Fermi velocity and density of states near the Fermi level for a set of crystals that contain hafnium

Calculations with LDA, carried out in ABINIT 10.8.3, give the Fermi velocity and density of states near the Fermi level of the 16 crystals that contain hafnium listed below. All calculations start from structures relaxed earlier with PBEsol. Derived from the formula alone, the mean atomic mass is not a calculated result.

```
crystal    structure  mean Fermi velocity (×10⁵ m/s)  mean atomic mass (u)  DOS within 0.2 eV of the Fermi level (states/eV per atom)
HfN        rock salt                           11.00                  96.2                                                        0.3
ZrHfN2        P4/mmm                           10.44                  74.4                                                        0.3
HfN      zinc blende                            7.39                  96.2                                                        0.3
ZrHfNO           R3m                            7.06                  74.9                                                        0.4
HfTiNO           R3m                            5.48                  64.1                                                        0.4
HfNbC2         P-3m1                            5.26                  73.9                                                        0.3
HfC        NiAs type                            4.80                  95.3                                                        0.2
HfAl            Cmcm                            4.62                 102.7                                                        0.6
HfPt            Cmcm                            4.58                 186.8                                                        0.4
HfWC2          P-3m1                            3.90                  96.6                                                        0.4
HfN          WC type                            3.50                  96.2                                                        0.7
HfNi2         I4/mmm                            3.38                  98.6                                                        0.8
HfNi            Cmcm                            3.33                 118.6                                                        0.6
Hf2ZnPd      Heusler                            3.09                 132.2                                                        1.2
HfCrNO           R3m                            2.51                  65.1                                                        0.4
HfCrSiC          R3m                            2.33                  67.6                                                        0.6
```

HfN (rock salt) has the highest Fermi velocity in the table, 11.00 ×10⁵ m/s, and HfCrSiC the lowest Fermi velocity, 2.33 ×10⁵ m/s. A tendency can be seen for the density of states near the Fermi level to be lower in crystals whose Fermi velocity is higher.

For HfAl and HfCrNO the tendency does not hold. With 4.62 ×10⁵ m/s, the Fermi velocity of HfAl is higher than the 2.51 ×10⁵ m/s of HfCrNO, yet its density of states near the Fermi level, 0.6 states/eV per atom, is higher than 0.4 states/eV per atom. Another counterexample is provided by ZrHfNO and HfC. With 7.06 ×10⁵ m/s, ZrHfNO has a higher Fermi velocity than HfC, which has 4.80 ×10⁵ m/s, but the density of states near the Fermi level of ZrHfNO, 0.4 states/eV per atom, is higher than that of HfC, 0.2 states/eV per atom. Taken on their own, the 7 crystals that contain nitrogen give a mean Fermi velocity of 6.77 ×10⁵ m/s, against 3.92 ×10⁵ m/s for the rest.

These calculations leave open whether each crystal can be made. Several may exist only on paper.